Electron affinity, ionisation energy and minimum direct gap across sheets that contain tellurium

The table lists electron affinity, ionisation energy and minimum direct gap for 10 sheets that contain tellurium. We compute every value with r2SCAN, running VASP. We take the crystal structures as relaxed beforehand with r2SCAN+D3(BJ), and compute everything here on top of them.

| crystal | form | electron affinity (eV) | ionisation energy (eV) | minimum direct gap (eV) |
|---|---|---|---|---|
| Sb2Te3 | single layer | 4.149 | 5.084 | 1.077 |
| Bi2Sb4Te3Se6 | 2 layers | 4.665 | 5.477 | 0.822 |
| AsPTe3 | 3 layers | 4.137 | 4.572 | 0.672 |
| Sb4Te5Se | 2 layers | 4.334 | 4.860 | 0.546 |
| GaIn5Te3Se3 | single layer | 3.943 | 5.844 | 1.970 |
| BiSb5Te9 | 2 layers | 4.249 | 4.902 | 0.665 |
| Hf2TeSeS2 | single layer | 5.002 | 5.165 | 0.321 |
| Mo2TeSe2S | 2 layers | 4.130 | 5.472 | 1.444 |
| Bi2TeSe2 | parallel, Se over Te | 4.727 | 5.821 | 1.094 |
| Bi2Te2Se | 3 layers | 4.578 | 5.283 | 0.705 |

GaIn5Te3Se3 has the largest minimum direct gap in the table, 1.970 eV, and Hf2TeSeS2 has the smallest, 0.321 eV. The table shows a clear tendency. Crystals whose ionisation energy is higher mostly have a minimum direct gap that is larger too. Compare Hf2TeSeS2 with AsPTe3. With 5.165 eV against 4.572 eV, Hf2TeSeS2 has the higher ionisation energy, yet its minimum direct gap of 0.321 eV comes out smaller than the 0.672 eV we find for AsPTe3. GaIn5Te3Se3 and Bi2TeSe2 have almost the same ionisation energy, 5.844 eV and 5.821 eV, but their minimum direct gap differs clearly: 1.970 eV against 1.094 eV.